## Band gaps of crystals of two elements

The numbers below are calculated, not measured. They give band gaps for 11 crystals of two elements, from LAK runs in VASP. I didn't relax the structures with the method used here. They had been relaxed with r2SCAN+D3(BJ) beforehand. The mean atomic mass follows from the formula alone. The calculations don't give it.

\begin{tabular}{lrrr}
\hline
crystal & structure & band gap (eV) & mean atomic mass (u) \\
\hline
ScCl3 & R-3 & 4.324 & 37.8 \\
AsI3 & R-3 & 2.422 & 113.9 \\
SnS2 & CdI2 type & 2.125 & 60.9 \\
HgI & I4/mmm & 1.876 & 163.7 \\
ZrS3 & P2\_1/m & 1.691 & 46.9 \\
TiS2 & CdI2 type & 0.361 & 37.3 \\
BiSe & P-3m1 & 0.000 & 144.0 \\
Ca2P & R-3m & 0.000 & 37.0 \\
TaS2 & CdI2 type & 0.000 & 81.7 \\
MoSe2 & P2\_1/m & 0.000 & 84.6 \\
MoS2 & P2\_1/m & 0.000 & 53.4 \\
\hline
\end{tabular}

Band gap and mean atomic mass don't seem related here. Neither one tells you much about the other.